Outward shift of the neighbours, maximum shift of a host atom and defect formation energy of titanium vacancies

The table gives calculated outward shift of the neighbours, maximum shift of a host atom and defect formation energy for 8 titanium vacancies. The calculations were done in MACE 0.3.16 at the MACE-MPA-0 level.

| crystal | crystal structure | defect | mean outward shift of neighbours (Å) | max. shift of a host atom (Å) | defect formation energy (eV) |
|---|---|---|---|---|---|
| TiSe | Pnma | Ti vacancy, cell of 31 atoms | 0.0 | 0.2 | 0.70 |
| Ti2Al12WMo | I4/mmm | Ti vacancy, cell of 31 atoms | 0.0 | 0.2 | 2.69 |
| HfTiN | Pmn2_1 | Ti vacancy, cell of 23 atoms | 0.1 | 0.2 | 3.38 |
| Hf2Ti2CN3 | Pmm2 | Ti vacancy (next to 2 C and 4 N), cell of 31 atoms | 0.1 | 0.1 | 4.13 |
| Ti4CN3 | Cmmm | Ti vacancy (next to 1 C and 5 N), cell of 31 atoms | 0.1 | 0.1 | 4.41 |
| TiVC2 | P4/mmm | Ti vacancy, cell of 31 atoms | 0.0 | 0.0 | 6.91 |
| HfTiO4 | P2_1 | Ti vacancy, cell of 23 atoms | 0.2 | 0.4 | 13.61 |
| Mg2TiSiO6 | R3 | Ti vacancy, cell of 39 atoms | 0.2 | 0.4 | 14.35 |

When we compare the defect formation energy with the outward shift of the neighbours, we see that a higher defect formation energy usually comes with a larger outward shift of the neighbours. The Ti vacancy in TiVC2 and the Ti vacancy in HfTiN depart from this pattern. The defect formation energy is higher for the Ti vacancy in TiVC2 (6.91 eV) than for the Ti vacancy in HfTiN (3.38 eV), yet the outward shift of the neighbours of the Ti vacancy in TiVC2, at 0.0 Å, is smaller than the 0.1 Å found for the Ti vacancy in HfTiN.

The defects are neutral, and their energies refer to atoms exchanged with the pure elements.